A table of maximum zone-centre phonon frequency without LO shift and elastic constant C12 for crystals that contain indium

For each of 9 crystals that contain indium, the table shows the maximum zone-centre phonon frequency without LO shift and elastic constant C12. These are calculated values (CHGNet 0.3.0, the chgnet package).

```
crystal      structure  max. phonon at Γ, no LO shift (cm⁻¹)  C12 (GPa)
TaInAg2O5         P4mm                                   819        243
InAgMo2O8          I-4                                   795         76
InAg2SbO5         P4mm                                   747         86
TaInO3             R32                                   617         96
Mn2InBiO6           R3                                   446        106
MnIn2F4         I4/mmm                                   379          1
GaInSb2           P3m1                                   143         29
InAs          wurtzite                                   140         30
InAs       zinc blende                                   125         31
```

Crystals with a higher elastic constant C12 tend to have a higher maximum zone-centre phonon frequency without LO shift as well. Mn2InBiO6 and InAgMo2O8 are an exception. Mn2InBiO6 has a higher elastic constant C12 than InAgMo2O8 (106 GPa and 76 GPa), but a lower maximum zone-centre phonon frequency without LO shift (446 cm⁻¹ and 795 cm⁻¹).

InAs (zinc blende) and MnIn2F4 are another exception. InAs (zinc blende) has the higher elastic constant C12 (31 GPa against 1 GPa), yet its maximum zone-centre phonon frequency without LO shift is lower than that of MnIn2F4: 125 cm⁻¹ against 379 cm⁻¹. Crystals that contain oxygen (5 of them) average 121 GPa in elastic constant C12, against 23 GPa for the remainder. The elastic constant C12 is highest for TaInAg2O5 (243 GPa) and lowest for MnIn2F4 (1 GPa).